The outward shift of the neighbours and defect formation energy of 12 point defects in crystals that contain nitrogen were determined by r2SCAN calculations in VASP 6.6.1 and are presented below.

```
crystal      crystal structure                                              defect  mean outward shift of neighbours (Å)  defect formation energy (eV)
Sc4AlN5                   C2/m          Sc vacancy (site 1 of 2), cell of 29 atoms                                   0.1                           9.9
SiGeN2O                     Cc                 Si-on-Ge antisite, cell of 30 atoms                                  −0.1                          −2.9
TiTaCN                  P4/mmm                   C-on-N antisite, cell of 32 atoms                                   0.0                           0.9
Ti3CN2                   P-3m1  Ti vacancy (next to 3 C and 3 N), cell of 23 atoms                                   0.1                           5.3
Hf2CN                    P-3m1                   C-on-N antisite, cell of 36 atoms                                   0.0                           2.1
AlInSbN                    R3m                 In-on-Al antisite, cell of 28 atoms                                   0.1                           1.4
V2SiS2N2                 P-6m2                  Si-on-S antisite, cell of 28 atoms                                   0.0                           3.1
InAlN2                    P3m1                 Al-on-In antisite, cell of 36 atoms                                  −0.2                          −3.4
Al2GaB3N6                 P31m                         B vacancy, cell of 35 atoms                                   0.1                           6.5
GaBN2                     P3m1                         B vacancy, cell of 35 atoms                                   0.0                           6.1
ScAl2N3                     Cm   Al-on-Sc antisite (site 2 of 2), cell of 36 atoms                                  −0.2                           0.1
Al4Ga2As3N3               P3m1          N vacancy (next to 4 Al), cell of 35 atoms                                   0.1                           3.7
```

Crystals with a larger outward shift of the neighbours tend to have a higher defect formation energy. A counterexample is given by the In-on-Al antisite in AlInSbN and the B vacancy in GaBN2. With an outward shift of the neighbours of 0.1 Å, the In-on-Al antisite in AlInSbN exceeds the B vacancy in GaBN2 (0.0 Å) in this respect, but its defect formation energy, 1.4 eV, is lower than the 6.1 eV found for the B vacancy in GaBN2. Each defect is taken to be neutral, and its energy is defined relative to the pure elements with which atoms are exchanged.